### Lattice parameter a and density, computed for crystals of the CsCl type

Below you'll find the lattice parameter a and density of 14 crystals of the CsCl type. Everything was calculated in GPAW 26.7.0 at the MS2 level. The mean atomic mass is fixed by the formula alone and isn't an output of the calculations.

| crystal | a (Å) | mean atomic mass (u) | density (g/cm³) |
|---|---|---|---|
| TlI | 4.1851 | 165.64 | 7.50 |
| YBi | 3.8495 | 148.94 | 8.67 |
| TlCl | 3.7998 | 119.91 | 7.26 |
| YSb | 3.7651 | 105.33 | 6.55 |
| MgAu | 3.2607 | 110.64 | 10.60 |
| ZrRu | 3.2477 | 96.15 | 9.32 |
| HfRu | 3.2136 | 139.78 | 13.99 |
| CdPd | 3.2121 | 109.41 | 10.96 |
| TaMo | 3.1991 | 138.45 | 14.04 |
| LiAu | 3.0687 | 101.95 | 11.72 |
| TiRu | 3.0634 | 74.47 | 8.60 |
| RuGe | 2.9997 | 86.85 | 10.69 |
| AlIr | 2.9901 | 109.60 | 13.62 |
| FeW | 2.9890 | 119.84 | 14.90 |

Lattice parameter a and density mostly pull in opposite directions in this table. HfRu and TiRu don't follow the trend. The lattice parameter a of HfRu is 3.2136 Å, that of TiRu 3.0634 Å, yet HfRu has the higher density: 13.99 g/cm³ against 8.60 g/cm³. Here lattice parameter a neither rises nor falls all the way as one element moves down its group: TiRu 3.0634 Å, ZrRu 3.2477 Å, HfRu 3.2136 Å. If you only looked at lattice parameter a, you'd call ZrRu (3.2477 Å) and HfRu (3.2136 Å) alike. Their density of 9.32 g/cm³ and 13.99 g/cm³ says otherwise. TlI has the largest lattice parameter a here, 4.1851 Å. At the other end is FeW, with 2.9890 Å.